## Computed gap between filled and empty levels and defect formation energy of selenium vacancies

The table below lists the gap between filled and empty levels and defect formation energy of 19 selenium vacancies. All values were calculated with PBE+D3(BJ) in the unnamed code.

```
crystal	crystal structure	defect	gap between filled and empty levels (eV)	defect formation energy (eV)
GaTlSeS	P3m1	Se vacancy (next to 3 Tl), cell of 31 atoms	0.16	0.9
Bi2TeSe2	R-3m	Se vacancy, cell of 34 atoms	0.38	1.7
BiSbTe2Se	C2/m	Se vacancy, cell of 29 atoms	0.00	2.0
In2SeS	Cm	Se vacancy (site 2 of 4), cell of 31 atoms	0.51	2.2
GaIn3Se2S2	P3m1	Se vacancy (site 2 of 2), +1.5% biaxial strain in the (0001) plane, cell of 31 atoms	0.39	2.2
Bi4Te2Se	R-3m	Se vacancy, cell of 27 atoms	0.00	2.2
In6Se5S	Cm	Se vacancy (site 1 of 5), cell of 35 atoms	0.47	2.2
Ga8Se5S3	P3m1	Se vacancy (site 5 of 5), cell of 47 atoms	0.49	2.6
WMoSeS3	P3m1	Se vacancy, cell of 23 atoms	0.46	2.8
Mo4TeSe4S3	Pm	Se vacancy (site 1 of 4), cell of 23 atoms	0.00	2.9
WSeS	Pm	Se vacancy (site 3 of 4), cell of 23 atoms	0.62	3.0
Mo4Se5S3	Cm	Se vacancy (site 5 of 5), cell of 23 atoms	0.21	3.1
Mo2TeSe3	P3m1	Se vacancy (site 3 of 3), −1.5% biaxial strain in the (0001) plane, cell of 23 atoms	0.19	3.1
Ga4TeSe3	P3m1	Se vacancy (site 3 of 3), cell of 31 atoms	0.23	3.1
Ga2TeSe	P-6m2	Se vacancy, cell of 31 atoms	0.00	3.1
AlInSe2	Cm	Se vacancy (site 1 of 6), cell of 35 atoms	0.00	3.3
W2Mo2TeSe7	P3m1	Se vacancy (site 5 of 7), cell of 35 atoms	0.69	3.3
Al8Se7S	Cm	Se vacancy (site 3 of 7), cell of 31 atoms	0.69	3.3
Hf3Se5S	Cm	Se vacancy (site 1 of 5), cell of 26 atoms	0.00	3.5
```

Across the table, the defect formation energy did not follow the gap between filled and empty levels in any clear way.